# Table of bulk modulus and volume per atom for crystals that contain copper

The values in the following table are bulk modulus and volume per atom for 12 crystals that contain copper, all computed with SevenNet-l3i5 in SevenNet 0.13.0. The calculations do not establish that each of these crystals can be made. Some of them are, for now, only on paper.

```
crystal,bulk modulus (GPa),volume per atom (Å³)
InCu2N (R-3m),98.5,13.67
CoNiCu2 (P4mm),199.5,11.31
SrCaCu2O4 (P4/mmm),114.1,12.78
Zr4CuHg (P4/mmm),94.2,21.24
LiCuI2 (P4/mmm),33.8,25.10
YCu2SiGe (I4mm),105.9,16.41
Cu3AuO2 (R-3m),79.8,13.98
Al2Ni2Cu3Ag (Pmm2),132.1,12.83
CuAgSn2 (Pmma),63.0,21.63
Ni2CuGe2 (Pmma),142.3,13.22
BaSrCu4O4 (I-4m2),69.5,16.11
CdCu2SiSe2S2 (Fmm2),64.1,21.28
```

On the whole, the volume per atom falls as the bulk modulus rises: where the bulk modulus is higher, the volume per atom is mostly smaller. Compare Zr4CuHg and BaSrCu4O4: bulk modulus 94.2 GPa and 69.5 GPa, volume per atom 21.24 Å³ and 16.11 Å³. Here the crystal with the higher bulk modulus has the larger volume per atom, against the trend. Of all entries, CoNiCu2 shows the highest bulk modulus (199.5 GPa) and LiCuI2 the lowest (33.8 GPa).